## Data set of point defects in crystals that contain tin: outward shift of the neighbours, defect formation energy and maximum shift of a host atom

The outward shift of the neighbours, defect formation energy and maximum shift of a host atom listed here for 15 point defects in crystals that contain tin are calculated values. We obtained them with PET-MAD-S 1.6 in UPET 0.3.1.

| crystal | crystal structure | defect | mean outward shift of neighbours (Å) | defect formation energy (eV) | max. shift of a host atom (Å) |
|---|---|---|---|---|---|
| CdSn3Se4 | R-3m | Cd-on-Sn antisite (site 2 of 2), cell of 32 atoms | -0.10 | -0.39 | 0.097 |
| LiScSn | half-Heusler | Sn-on-Sc antisite, cell of 24 atoms | -0.12 | 1.65 | 0.117 |
| SiGeSnN4 | Pm | Si-on-Ge antisite (site 2 of 2), cell of 28 atoms | -0.08 | -2.47 | 0.130 |
| Ge3Sn | P3m1 | Sn-on-Ge antisite (site 5 of 6), cell of 32 atoms | 0.11 | -0.30 | 0.131 |
| NbSnS2 | P6_3/mmc | Sn-on-Nb antisite, cell of 32 atoms | 0.14 | 4.74 | 0.143 |
| TaSn2 | I4/mcm | Sn-on-Ta antisite, cell of 24 atoms | 0.11 | 0.69 | 0.161 |
| Si3Sn | Cmcm | Si-on-Sn antisite, cell of 32 atoms | -0.16 | 0.29 | 0.175 |
| PtSn3SeS7 | R3m | Pt-on-Sn antisite, cell of 24 atoms | -0.17 | -0.01 | 0.176 |
| PbSnS2 | Pmmm | S vacancy (next to 6 Sn), cell of 23 atoms | -0.14 | 2.52 | 0.226 |
| ZnSnAs2 | R3m | Zn-on-As antisite (next to 1 Sn and 3 Zn), cell of 28 atoms | 0.13 | 1.96 | 0.269 |
| Si4SnC | Imm2 | Si-on-C antisite, cell of 30 atoms | 0.32 | -1.31 | 0.347 |
| GeSn | P3m1 | Sn vacancy (site 2 of 4), cell of 31 atoms | -0.41 | 2.65 | 0.479 |
| SnGeSiC | P6_3mc | C vacancy, cell of 31 atoms | -0.48 | 0.42 | 0.484 |
| GeSn3C2 | I-4m2 | C vacancy, cell of 29 atoms | -0.04 | -0.95 | 0.573 |
| HfSnTe4 | Imma | Hf vacancy, cell of 23 atoms | -0.09 | 4.00 | 1.887 |

The outward shift of the neighbours ranges from -0.48 Å for the C vacancy in SnGeSiC to 0.32 Å for the Si-on-C antisite in Si4SnC. Within this set, there is no clear link between maximum shift of a host atom and outward shift of the neighbours.

All defects are neutral, and their energies refer to atoms exchanged with the pure elements.